Computed work function and surface energy, films with (001) faces that contain silicon

Calculations with LDA in Quantum ESPRESSO 7.5 gave the work function and surface energy of the 10 films with (001) faces that contain silicon in this table.

| crystal | crystal structure | film | work function (eV) | surface energy (J/m²) |
|---|---|---|---|---|
| TiSi(001) | Pnma | 9.8 Å | 4.320 | 2.852 |
| HfSi(001) | Pnma | 12.9 Å | 4.282 | 2.723 |
| VSi2(001) | Fddd | 10.4 Å | 4.423 | 2.380 |
| TiVSi4(001) | P2/c | 11.5 Å | 4.903 | 2.328 |
| WSiGe(001) | Cmcm | 11.5 Å | 4.621 | 2.307 |
| WMo2Si6(001) | C222 | 13.1 Å | 4.468 | 2.286 |
| Co2NiSi6(001) | Immm | 11.2 Å | 5.169 | 2.080 |
| TiSi2(001) | Cmcm | 7.1 Å | 4.666 | 1.980 |
| PdSi(001) | Pnma | 12.1 Å | 4.784 | 1.916 |
| LaSi(001) | Pnma | 8.9 Å | 3.493 | 1.308 |

Of these, Co2NiSi6(001) has the largest work function (5.169 eV) and LaSi(001) the smallest work function (3.493 eV). Here the work function does not follow the surface energy in any clear pattern.